# Point defects in crystals that contain boron: calculated maximum gap near the Fermi level and distance to the site's neighbours

Here you find 11 point defects in crystals that contain boron with their maximum gap near the Fermi level and distance to the site's neighbours, each calculated with r2SCAN+rVV10 in the unnamed plane-wave code.

| crystal | crystal structure | defect | max. gap near the Fermi level (eV) | mean distance to neighbours (Å) |
|---|---|---|---|---|
| AlB2PN2 | Cm | 8.33% O | 0.675 | 1.4199 |
| BN | P-6m2 | 5.56% C | 3.146 | 1.5033 |
| GaBO3 | R-3c | Zn-doped, cell of 40 atoms | 4.128 | 1.7727 |
| B | R-3m | Be-doped, cell of 48 atoms | 0.859 | 1.8405 |
| YAl3B4O12 | R32 | Zn-doped, cell of 40 atoms | 5.662 | 2.0233 |
| AlBO3 | R-3c | Zn-doped, cell of 40 atoms | 6.775 | 2.0427 |
| SrSnB2O6 | R-3 | In-doped, cell of 40 atoms | 4.418 | 2.1379 |
| AlInB2P4 | Amm2 | Si-doped, cell of 32 atoms | 0.391 | 2.2717 |
| Ga3B4P7 | I-4m2 | 16.7% Ge | 0.266 | 2.3012 |
| BP | zinc blende | In-doped, cell of 54 atoms | 1.097 | 2.3054 |
| AlBAs2 | P-4m2 | 25% Si | 0.790 | 2.3723 |

Of all entries, Zn-doped AlBO3 shows the largest maximum gap near the Fermi level (6.775 eV) and Ga3B4P7 with 16.7% Ge the smallest (0.266 eV). In this table the maximum gap near the Fermi level does not follow the distance to the site's neighbours in any clear way. Averaged over the 4 crystals that contain oxygen, the maximum gap near the Fermi level comes to 5.246 eV. The other crystals give a mean of 1.032 eV.